Calculations were carried out with SIESTA at the PBE level for 9 films that contain lithium. The minimum direct gap and mean nearest-neighbour distance obtained are listed below.

| crystal | crystal structure | film | minimum direct gap (eV) | mean nearest-neighbour distance (Å) |
|---|---|---|---|---|
| Li3Al3Br2F10(110) | – | 9 Å, Br at the surface | 4.6 | 1.81 |
| Na2Li8O5(111) | – | 13 Å, Na at the surface | 0.6 | 2.01 |
| NaLi2Bi(0001) | – | 8 Å, Na at the surface | 0.3 | 2.87 |
| LiTaO3(11-20) | R3c | 10.3 Å | 3.4 | 1.91 |
| NaLiSe(110) | – | 10 Å, Li at the surface | 2.4 | 2.76 |
| LiCuS(11-20) | P6_3/mmc | 9.7 Å | 2.4 | 2.33 |
| Li3Bi(0001) | – | 8 Å, Li at the surface | 1.0 | 2.75 |
| LiAlF4(110) | – | 9 Å, F at the surface | 6.6 | 1.74 |
| Li2PdO2(010) | Immm | 3.8 Å | 1.5 | 1.96 |

- The mean nearest-neighbour distance ranges from 1.74 Å for LiAlF4(110) to 2.87 Å for NaLi2Bi(0001).
- The minimum direct gap and the mean nearest-neighbour distance are found to change in opposite directions in most cases.
- A departure from this tendency is seen for NaLiSe(110) and Na2Li8O5(111). Although the minimum direct gap of NaLiSe(110) (2.4 eV) is larger than that of Na2Li8O5(111) (0.6 eV), its mean nearest-neighbour distance is larger, at 2.76 Å against 2.01 Å.